Status of the minimum optical phonon frequency, mean nearest-neighbour distance and maximum zone-centre phonon frequency without LO shift calculations for crystals of space group Pm

Below are the minimum optical phonon frequency, mean nearest-neighbour distance and maximum zone-centre phonon frequency without LO shift for 11 crystals of space group Pm. I obtained every value from PET-OMat-S calculations run in UPET 0.3.1.

```
crystal      min. optical phonon at Γ (cm⁻¹)  mean nearest-neighbour distance (Å)  max. phonon at Γ, no LO shift (cm⁻¹)
In3BN4                                −470.9                                 1.87                                  1009
HfSi3Ge2C2                              53.3                                 2.07                                   892
TiSiC2                                  95.3                                 1.94                                   785
In3BAs4                                 29.9                                 2.39                                   556
ZrV3Si4                                169.1                                 2.47                                   457
Ti7NiSi8                                70.9                                 2.47                                   448
Ti2PtWSi4                               64.9                                 2.49                                   413
VPt7Si5Ge3                              38.7                                 2.47                                   386
Ni3PdPt2Si2                             59.2                                 2.39                                   367
Mg2ZnCdS4                               55.9                                 2.43                                   343
CdHg5Te6                                24.4                                 2.88                                   135
```

Broadly, a crystal with a larger mean nearest-neighbour distance has a lower maximum zone-centre phonon frequency without LO shift in these results. The trend fails for ZrV3Si4 and Ni3PdPt2Si2. ZrV3Si4 leads in mean nearest-neighbour distance, 2.47 Å to 2.39 Å, and yet its maximum zone-centre phonon frequency without LO shift of 457 cm⁻¹ is higher than the 367 cm⁻¹ of Ni3PdPt2Si2. I see a further case with Ti2PtWSi4 and Mg2ZnCdS4: Ti2PtWSi4 has the larger mean nearest-neighbour distance (2.49 Å, compared with 2.43 Å for Mg2ZnCdS4), but its maximum zone-centre phonon frequency without LO shift is higher, at 413 cm⁻¹ against 343 cm⁻¹. Of the crystals in the table, CdHg5Te6 has the largest mean nearest-neighbour distance (2.88 Å) and In3BN4 the smallest mean nearest-neighbour distance (1.87 Å). The phonon frequencies below follow the usual convention, with imaginary frequencies shown as negative. When I find a negative frequency, I take it to mean that the structure is unstable in this form.